Crystals that contain antimony: mean nearest-neighbour distance, density of states near the Fermi level and formation energy

In this exercise we look at 16 crystals that contain antimony. Their mean nearest-neighbour distance, density of states near the Fermi level and formation energy were calculated with PBEsol, using the unnamed plane-wave code, and are listed in the table.

| crystal | mean nearest-neighbour distance (Å) | DOS within 0.2 eV of the Fermi level (states/eV per atom) | formation energy (eV/atom) |
|---|---|---|---|
| ThSbTe (P4/nmm) | 3.182 | 0.49 | −1.07 |
| Sc2Sb (P4/nmm) | 2.924 | 0.88 | −0.84 |
| BaCrSb2 (I4/mmm) | 2.979 | 0.73 | −0.39 |
| CdSnSbBr (Pmmn) | 3.028 | 0.27 | −0.26 |
| In3SbTe2 (Immm) | 3.019 | 0.30 | −0.22 |
| Ga2SbAs (R3m) | 2.503 | 0.03 | −0.19 |
| InAu4Sn2Sb (I4/mmm) | 2.802 | 0.42 | −0.12 |
| In2SbP (R3m) | 2.619 | 0.05 | −0.08 |
| Hf3W3Sb2 (R32) | 2.704 | 0.44 | −0.01 |
| Ta2AgSb3 (P-4m2) | 2.826 | 0.50 | 0.00 |
| Hg2Ge2Sb3P (C2) | 2.516 | 0.05 | 0.09 |
| Fe3Ag3Sb2 (P4mm) | 2.648 | 0.50 | 0.15 |
| AlSb4As3P2 (I-4m2) | 2.611 | 0.39 | 0.25 |
| NaSb (rock salt) | 3.077 | 1.06 | 0.27 |
| AlBSb2 (P3m1) | 2.403 | 0.11 | 0.33 |
| AlSbAsN (R3m) | 2.161 | 0.07 | 0.37 |

A higher density of states near the Fermi level mostly goes with a larger mean nearest-neighbour distance in this table. Against this tendency, Fe3Ag3Sb2 has a higher density of states near the Fermi level than CdSnSbBr (0.50 states/eV per atom against 0.27 states/eV per atom) and still a smaller mean nearest-neighbour distance (2.648 Å against 3.028 Å).